## Crystals that contain scandium and their band gap and effective electron mass

The table that follows gathers 11 crystals that contain scandium together with their band gap and effective electron mass. The values are not measured but calculated, with PBEsol as implemented in VASP. I did not relax the structures with the method used for the properties but beforehand, with PBE.

```
crystal	band gap (eV)	electron mass (mₑ)
Sc3Al2N5 (Immm)	0.462	0.3
YSc2GaN4 (R3m)	0.474	0.3
Y2ScAlN4 (P-42m)	0.830	0.3
Y2ScInN4 (R3m)	0.800	0.4
YScAl2O6 (P-3m1)	3.683	0.4
YSc2AlIn2N6 (C2)	1.523	0.5
ScAl2InN4 (R3m)	1.497	0.6
Sc4In3N7 (C2/m)	1.353	0.9
ScAlAs2 (R3m)	1.267	0.9
Sc2AlGaB2N6 (Cm)	2.632	1.1
Sc3BiO6 (R3)	3.023	1.3
```

A larger band gap goes, in most cases, with a larger effective electron mass. A counterexample: YScAl2O6 (band gap 3.683 eV, effective electron mass 0.4 mₑ) and Sc4In3N7 (band gap 1.353 eV, effective electron mass 0.9 mₑ). The band gap of YScAl2O6 is larger, yet its effective electron mass is smaller. Averaged over the 5 crystals that contain yttrium, the effective electron mass is 0.4 mₑ. For the remaining crystals the mean is 0.8 mₑ.